# Screening of crystals of four elements: minimum direct gaps

Listed below are the minimum direct gaps of 13 crystals of four elements, as obtained from calculations at the PBEsol level with SIESTA. It should be added that the mean atomic mass follows from the formula alone and is not an outcome of the calculations. Whether all of these crystals can actually be made is not shown by calculations of this kind, and some of them exist only on paper.

```
crystal      structure  mean atomic mass (u)  minimum direct gap (eV)
Cs2NaScI6        Fm-3m                 109.5                     2.17
SnPbBi2O6          R32                  84.0                     0.81
ZrAg2PbS4         C2/m                  80.3                     0.22
AlGa3In2As6         Cm                  76.3                     0.30
LaTaSn2O6         Pmm2                  65.3                     1.20
BaZr2PbO6         I4mm                  62.3                     3.26
LaIn2SbO6          R32                  58.6                     1.33
LaNb2AgO7        I-4m2                  49.5                     0.86
ZnCdGeO4        Pmc2_1                  44.9                     0.96
AlGa3P3N          Pmm2                  42.9                     0.63
CaZrSO2         P4/mmm                  39.1                     2.45
CaHfAl2O6          R32                  36.9                     3.90
LaCo3B4O12         R32                  27.5                     0.56
```

Taken across the table, mean atomic mass and minimum direct gap vary without any evident pattern between them. Of all entries, CaHfAl2O6 has the largest minimum direct gap and ZrAg2PbS4 the smallest minimum direct gap, at 3.90 eV and 0.22 eV respectively.